### Single layers: ionisation energy and minimum direct gap

For 9 single layers, the table gives the ionisation energy and minimum direct gap as calculated with PBE in Quantum ESPRESSO 7.5. Structures were not relaxed with the method used here but earlier, with PBEsol.

\begin{tabular}{lrr}
\hline
crystal & ionisation energy (eV) & minimum direct gap (eV) \\
\hline
ZnCdBr4 & 7.01 & 3.5 \\
CdI2 & 6.26 & 2.7 \\
Zr3SeS5 & 6.20 & 1.5 \\
Hf2Se3S & 5.57 & 0.6 \\
MoSe2 & 5.31 & 1.6 \\
BiSbTe3 & 5.11 & 1.0 \\
WSe2 & 5.09 & 1.7 \\
PbO & 4.66 & 2.4 \\
Ba3SO6 & 4.41 & 3.0 \\
\hline
\end{tabular}

Looking at the ionisation energy column, the highest value belongs to ZnCdBr4 (7.01 eV) and the lowest to Ba3SO6 (4.41 eV). For these crystals, the ionisation energy does not follow the minimum direct gap in any clear way.